### Results for crystals of three elements: volume per atom, minimum optical phonon frequency, Young's modulus and Debye temperature

For 17 crystals of three elements, we calculated the volume per atom, minimum optical phonon frequency, Young's modulus and Debye temperature with EAM, using LAMMPS 22 Jul 2025. The results are collected in the following table.

| crystal | structure | volume per atom (Å³) | min. optical phonon at Γ (cm⁻¹) | Young's modulus (GPa) | elastic Debye temperature (K) |
|---|---|---|---|---|---|
| TiCu6W | Pmm2 | 13.293 | 50.5 | 99.5 | 278.39 |
| Fe2NiPt | R-3m | 11.964 | 55.7 | 117.5 | 269.44 |
| Ti2AlCu | P4/mmm | 16.032 | 67.3 | 71.8 | 311.19 |
| CoPdPt | I4mm | 13.573 | 108.6 | 190.0 | 305.85 |
| FeCo2Pd | Pmmm | 12.291 | 104.7 | 134.5 | 331.58 |
| Fe5CoNi4 | C2/m | 11.348 | 91.4 | 133.4 | 362.39 |
| TiAlCu2 | P4/mmm | 14.576 | 89.0 | 79.0 | 309.85 |
| Fe3Pd4Pt | I4/mmm | 13.598 | 103.4 | 166.2 | 317.18 |
| CoNi3Pd2 | C2 | 12.526 | 83.8 | 130.9 | 318.86 |
| Co2PdPt | Pmmm | 12.967 | 87.4 | 180.6 | 316.95 |
| FeCo2Pd3 | Pmm2 | 13.206 | 63.9 | 152.6 | 330.18 |
| Al2Co5Pt | R-3m | 12.278 | 90.2 | 146.6 | 351.12 |
| Cu2AgPt | P2 | 13.644 | 54.7 | 121.0 | 259.40 |
| Fe5Ni4Pt3 | Pm | 11.671 | 43.8 | 126.5 | 277.65 |
| Fe2CoPd3 | Amm2 | 13.277 | 74.4 | 128.4 | 303.47 |
| TiTaW2 | Pmmm | 16.726 | 96.7 | 249.7 | 331.09 |
| Fe3Co3Ni2 | Pmmm | 11.267 | 144.5 | 138.6 | 366.99 |

On the whole, a higher minimum optical phonon frequency tends to come with a higher Debye temperature. CoPdPt and FeCo2Pd3 go against this tendency. With a minimum optical phonon frequency of 108.6 cm⁻¹, CoPdPt is above FeCo2Pd3 (63.9 cm⁻¹), while the Debye temperature of CoPdPt, 305.85 K, is lower than that of FeCo2Pd3, 330.18 K. Splitting the table helps here: the 9 crystals that contain cobalt have an average Debye temperature of 331.93 K, the other crystals one of 294.27 K. The Debye temperature is highest for Fe3Co3Ni2 (366.99 K) and lowest for Cu2AgPt (259.40 K).